For 7 films with (111) faces that contain palladium, the mean nearest-neighbour distance and density of states near the Fermi level were obtained from PBE calculations carried out in VASP 6.6.1, and the results are compiled below.

```
crystal,crystal structure,film,mean nearest-neighbour distance (Å),DOS within 0.2 eV of the Fermi level (states/eV per atom)
Pd(111),fcc,9.1 Å,2.78,2.344
Ni3Pd(111),–,"8 Å, Ni at the surface",2.52,1.812
CoPd3(111),Cu3Au type,4.5 Å,2.58,1.524
Ni2Pd(111),–,"12 Å, Pd at the surface",2.48,1.487
Co3Ni3Pd2(111),–,"8 Å, Co at the surface",2.49,1.300
Ni3Cu3Pd2(111),–,"8 Å, Cu at the surface",2.55,1.230
LiPd3(111),Cu3Au type,9.0 Å,2.72,1.128
```

The highest density of states near the Fermi level is found for Pd(111) (2.344 states/eV per atom), the lowest for LiPd3(111) (1.128 states/eV per atom). No clear relation between density of states near the Fermi level and mean nearest-neighbour distance is apparent in this set.